### Calculated distance to the site's neighbours and change in volume per atom for germanium-doped crystals

Below are the distance to the site's neighbours and change in volume per atom of 14 germanium-doped crystals, each calculated with r2SCAN+D3(BJ) using the unnamed plane-wave code.

```
crystal      crystal structure                      defect  mean distance to neighbours (Å)  change in volume (%)
GaBiTeO6                  P312  Ge-doped, cell of 54 atoms                           1.9009                   0.7
Nb3In                    Pm-3n  Ge-doped, cell of 32 atoms                           2.8579                  -1.0
MoS2                  P6_3/mmc  Ge-doped, cell of 24 atoms                           2.6094                  -0.9
GaP                       R-3m  Ge-doped, cell of 52 atoms                           2.3930                  -0.1
GaIn3Te2Se2               P3m1  Ge-doped, cell of 32 atoms                           2.7315                  -0.6
Bi2Te3                    R-3m  Ge-doped, cell of 35 atoms                           3.0741                  -1.9
Al2In2Sb3As                 Pm  Ge-doped, cell of 32 atoms                           2.5390                   0.1
InBi3Se6                    Cm  Ge-doped, cell of 30 atoms                           2.8527                  -1.5
GaAgBrN                    R3m  Ge-doped, cell of 28 atoms                           1.9038                   0.9
AsPO4                     Pnma  Ge-doped, cell of 48 atoms                           1.7458                   2.0
GaB5As6                     Cm  Ge-doped, cell of 36 atoms                           2.0798                  -0.3
CdSnP2                   I-42d  Ge-doped, cell of 40 atoms                           2.3437                  -1.3
GaMo2C                P6_3/mmc  Ge-doped, cell of 32 atoms                           2.8693                   0.2
Ti8C5                     R-3m  Ge-doped, cell of 26 atoms                           2.3330                   4.3
```

For change in volume per atom, the range runs from -1.9 % for Ge-doped Bi2Te3 up to 4.3 % for Ge-doped Ti8C5. On the whole, a larger change in volume per atom mostly comes with a smaller distance to the site's neighbours here. Compare Ge-doped GaMo2C with Ge-doped CdSnP2: Ge-doped GaMo2C has the larger change in volume per atom (0.2 % versus -1.3 %), but a distance to the site's neighbours (2.8693 Å) that is larger than that of Ge-doped CdSnP2 (2.3437 Å).